## Films with (010) faces that contain arsenic: work function, mean nearest-neighbour distance, density of states near the Fermi level and surface energy

Calculated data: work function, mean nearest-neighbour distance, density of states near the Fermi level and surface energy of 8 films with (010) faces that contain arsenic. Method: r2SCAN. Program: unnamed code.

```
crystal        crystal structure    film  work function (eV)  mean nearest-neighbour distance (Å)  DOS within 0.2 eV of the Fermi level (states/eV per atom)  surface energy (J/m²)
GaCoCuAs(010)             Pmn2_1  17.3 Å                4.55                                2.347                                                      0.468                  1.736
VCrAs2(010)               Pmc2_1   6.2 Å                3.36                                2.353                                                      0.811                  2.272
Nb4As3P(010)                  Cm   8.5 Å                4.49                                2.521                                                      0.602                  2.519
Nb2AsP(010)                 Imm2  15.3 Å                4.61                                2.537                                                      0.395                  2.628
MoAs2(010)                  C2/m   8.2 Å                4.68                                2.544                                                      0.558                  1.482
Sc6As2S(010)                C2/m   3.7 Å                2.83                                2.610                                                      1.138                  1.315
GaNiPdAs(010)             Pmn2_1  16.9 Å                4.93                                2.399                                                      0.428                  1.367
TaAsP(010)                  C2/m   6.7 Å                4.71                                2.424                                                      0.345                  1.860
```

For density of states near the Fermi level, the top value is 1.138 states/eV per atom, for Sc6As2S(010). The bottom value is 0.345 states/eV per atom, for TaAsP(010). Work function and density of states near the Fermi level tend to move in opposite directions. Where the work function is larger, the density of states near the Fermi level is mostly lower.

Compare MoAs2(010) with GaCoCuAs(010). MoAs2(010) has the larger work function (4.68 eV against 4.55 eV), but its density of states near the Fermi level is higher (0.558 states/eV per atom against 0.468 states/eV per atom). Mean density of states near the Fermi level: 0.447 states/eV per atom for the 3 crystals that contain phosphorus, 0.681 states/eV per atom for the rest.